For 8 crystals that contain antimony, we calculated formation energy and mean nearest-neighbour distance with optB88-vdW as implemented in VASP 6.6.1, and the results are collected below. Unlike the other columns, the mean atomic mass needs no calculation, since the formula fixes it.

| crystal | formation energy (eV/atom) | mean atomic mass (u) | mean nearest-neighbour distance (Å) |
|---|---|---|---|
| Ca2GaSbO6 (P4/mmm) | −2.402 | 36.76 | 2.076 |
| Sr2GaSbO6 (P4/mmm) | −2.470 | 46.27 | 2.112 |
| Ba2LuSbO6 (Fm-3m) | −3.012 | 66.74 | 2.223 |
| Al3Ga3SbP5 (P3m1) | −0.455 | 47.23 | 2.408 |
| Al2InSb2As (P3m1) | −0.232 | 81.20 | 2.623 |
| Ga2In2Sb3As (Pm) | −0.133 | 101.16 | 2.640 |
| In3SbAs2 (Imm2) | −0.156 | 102.68 | 2.704 |
| InSb (P4/nmm) | 0.125 | 118.29 | 3.272 |

At one end of the mean nearest-neighbour distance range we find InSb with 3.272 Å, and at the other end Ca2GaSbO6 with 2.076 Å. If you compare crystals two at a time, the one with the larger mean nearest-neighbour distance mostly also has the higher mean atomic mass. Look at Al3Ga3SbP5 and Ba2LuSbO6 to see that the rule is not strict: Al3Ga3SbP5 has a larger mean nearest-neighbour distance (2.408 Å against 2.223 Å), but a lower mean atomic mass (47.23 u against 66.74 u). Whether all of these crystals can be made is not something these calculations show. A few of them exist only on paper.